Computed work function and mean nearest-neighbour distance for films with (001) faces

The table below lists the work function and mean nearest-neighbour distance of 10 films with (001) faces, all of which were calculated with LDA in CP2K.

\begin{tabular}{lrrrr}
\hline
crystal & crystal structure & film & work function (eV) & mean nearest-neighbour distance (Å) \\
\hline
Mg2PbSe3(001) & – & 9 Å, Mg at the surface & 5.1 & 2.8170 \\
Cu(001) & fcc & 10.7 Å & 5.0 & 2.4823 \\
GeSb(001) & rock salt & 5.7 Å & 4.8 & 2.6905 \\
Al2GaAs3(001) & Immm & 5.6 Å & 4.7 & 2.5729 \\
MoSi2(001) & – & 8 Å, Si at the surface & 4.6 & 2.4951 \\
CoGe(001) & P2\_13 & 9.3 Å & 4.5 & 2.3084 \\
Ni3Si2Ge(001) & – & 8 Å, Ge at the surface & 4.5 & 2.2564 \\
NiSi(001) & – & 8 Å, Si at the surface & 4.5 & 2.2394 \\
ScN(001) & – & 11 Å, Sc at the surface & 4.0 & 2.1462 \\
TiSi2(001) & Fddd & 6.4 Å & 4.0 & 2.5080 \\
\hline
\end{tabular}

The work function and the mean nearest-neighbour distance broadly rise together: crystals whose work function is larger usually also have a larger mean nearest-neighbour distance. Not all crystals follow the trend, as CoGe(001) and TiSi2(001) show. The work function is larger for CoGe(001) (4.5 eV versus 4.0 eV), but the mean nearest-neighbour distance of CoGe(001), 2.3084 Å, is smaller than that of TiSi2(001), 2.5080 Å.